Calculated elastic constant C11 and bulk modulus of crystals of space group R-3m

The elastic constant C11 and bulk modulus of 16 crystals of space group R-3m were obtained from PET-OMat-S calculations run in UPET, and the results are tabulated here.

| crystal | C11 (GPa) | bulk modulus (GPa) |
|---|---|---|
| Ni3Bi3S8 | 90.40 | 64.8 |
| Mg6Sb3As | 66.55 | 39.5 |
| NbNiSi4 | 211.14 | 138.7 |
| Li4PCl | 65.72 | 23.2 |
| YTaP2Cl2 | 93.31 | 61.5 |
| TaAgN2 | 320.96 | 172.9 |
| CoRuSi2Ge2 | 176.43 | 142.3 |
| Ta4VC5 | 537.92 | 307.6 |
| HfTi6C7 | 450.90 | 238.8 |
| TaNb3C4 | 495.71 | 292.5 |
| Li2GaNi3 | 162.02 | 95.6 |
| CaCN2 | 95.47 | 66.9 |
| HfTiGe2 | 155.11 | 106.0 |
| Ti4VC5 | 476.18 | 254.0 |
| LaMg2Pt9 | 242.12 | 160.9 |
| Ti2NiRuSi2 | 183.84 | 142.8 |

The bulk modulus tended to follow the elastic constant C11. Crystals whose elastic constant C11 was higher generally showed a higher bulk modulus. One counterexample was NbNiSi4, whose elastic constant C11 of 211.14 GPa was higher than that of CoRuSi2Ge2, at 176.43 GPa. Its bulk modulus, 138.7 GPa, was nevertheless lower than the 142.3 GPa found for CoRuSi2Ge2. Of the crystals in the table, Ta4VC5 had the highest elastic constant C11, at 537.92 GPa, and Li4PCl the lowest, at 65.72 GPa.